Mean nearest-neighbour distance and Young's modulus of crystals of space group C2/c

Below are the calculated mean nearest-neighbour distance and Young's modulus of 9 crystals of space group C2/c. The calculations used PET-OMat-S as implemented in UPET 0.3.1.

| crystal | mean nearest-neighbour distance (Å) | Young's modulus (GPa) |
|---|---|---|
| In2AuSb2 | 2.9030 | 48 |
| Zr2PtSnS8 | 2.4833 | 51 |
| PdAs2 | 2.4632 | 87 |
| Ba2MnO3 | 2.2758 | 79 |
| Ta2NbC3 | 2.2286 | 437 |
| TaNb3N4 | 2.2139 | 449 |
| ScAlInN3 | 2.1376 | 298 |
| VWN2 | 2.1297 | 572 |
| Sc2Al2InN5 | 2.1106 | 320 |

In most pairs of crystals, the one with the larger mean nearest-neighbour distance has the lower Young's modulus. The tendency does not hold for Ta2NbC3 and ScAlInN3. Although the mean nearest-neighbour distance of Ta2NbC3 is larger (2.2286 Å compared with 2.1376 Å), its Young's modulus of 437 GPa is higher than the 298 GPa of ScAlInN3.